I calculated the outward shift of the neighbours and maximum shift of a host atom of 9 vanadium vacancies with PET-OMat-S in UPET 0.3.1, and the table below lists the results.

| crystal | crystal structure | defect | mean outward shift of neighbours (Å) | max. shift of a host atom (Å) |
|---|---|---|---|---|
| BiVO4 | I4_1/a | V vacancy, cell of 23 atoms | 0.57 | 0.764 |
| V15Ru | Pm-3m | V vacancy (site 4 of 4), cell of 31 atoms | -0.08 | 0.107 |
| VCu3Se4 | P-43m | V vacancy, cell of 31 atoms | -0.05 | 0.076 |
| V3Ir | Pm-3n | V vacancy, cell of 31 atoms | -0.02 | 0.111 |
| TiVSi2Ge2 | F222 | V vacancy, cell of 35 atoms | -0.04 | 0.111 |
| V2MnFe | P4/mmm | V vacancy, cell of 31 atoms | 0.01 | 0.091 |
| NbVC2 | P-6m2 | V vacancy, cell of 35 atoms | 0.19 | 0.282 |
| Nb2VN3 | R32 | V vacancy, cell of 23 atoms | 0.14 | 0.145 |
| TaNbV2O8 | Cmm2 | V vacancy (site 2 of 2), cell of 23 atoms | 0.18 | 0.255 |

On the whole, the maximum shift of a host atom is larger where the outward shift of the neighbours is larger. An exception I find is the V vacancy in V2MnFe, whose outward shift of the neighbours (0.01 Å) is larger than that of the V vacancy in TiVSi2Ge2 (-0.04 Å) while its maximum shift of a host atom (0.091 Å) is smaller than that of the V vacancy in TiVSi2Ge2 (0.111 Å). The V vacancy in BiVO4 has the largest outward shift of the neighbours in the table, 0.57 Å, and the V vacancy in V15Ru the smallest, -0.08 Å.